### Calculated mean nearest-neighbour distance, density of states near the Fermi level and density for crystals that contain molybdenum

The table below lists the mean nearest-neighbour distance, density of states near the Fermi level and density of 14 crystals that contain molybdenum, all calculated with rev-vdW-DF2 in VASP 6.6.1.

```
crystal             mean nearest-neighbour distance (Å)  DOS within 0.2 eV of the Fermi level (states/eV per atom)  density (g/cm³)
MoSnCl4 (P2/m)                                   2.5154                                                      0.284              4.2
VMoCl4 (P2/m)                                    2.4466                                                      0.388              4.2
MoS2 (CdI2 type)                                 2.4259                                                      0.419              5.0
MoSnSe2S2 (P2/m)                                 2.5090                                                      0.574              5.5
Mo3Se2S4 (P3m1)                                  2.4540                                                      0.386              5.7
Mo3Ge2Sn2C3 (P3m1)                               2.2367                                                      0.528              6.7
TaMoTeS3 (P3m1)                                  2.4993                                                      0.463              6.9
HfNbMoSe6 (P3m1)                                 2.6119                                                      0.452              7.1
Nb2Mo2P3C (P3m1)                                 2.3934                                                      0.314              7.1
Ta2MoSe4S2 (P3m1)                                2.5432                                                      0.550              7.3
MoAsI (P-6m2)                                    2.6815                                                      0.961              7.6
HfMoTe2Se2 (P2/m)                                2.6598                                                      0.666              7.8
PtMoTe2Se2 (Pm)                                  2.5818                                                      0.681              8.3
Nb2Mo2CN3 (P3m1)                                 2.1801                                                      0.271              8.5
```

The largest mean nearest-neighbour distance belongs to MoAsI, at 2.6815 Å. At the other end sits Nb2Mo2CN3, whose mean nearest-neighbour distance of 2.1801 Å is the smallest in the table. Next, compare density of states near the Fermi level and mean nearest-neighbour distance. In this table, a higher density of states near the Fermi level usually goes along with a larger mean nearest-neighbour distance. Exceptions do occur, such as Mo3Ge2Sn2C3 compared with MoSnCl4. With 0.528 states/eV per atom against 0.284 states/eV per atom, Mo3Ge2Sn2C3 has the higher density of states near the Fermi level, but its mean nearest-neighbour distance (2.2367 Å) is smaller than that of MoSnCl4 (2.5154 Å).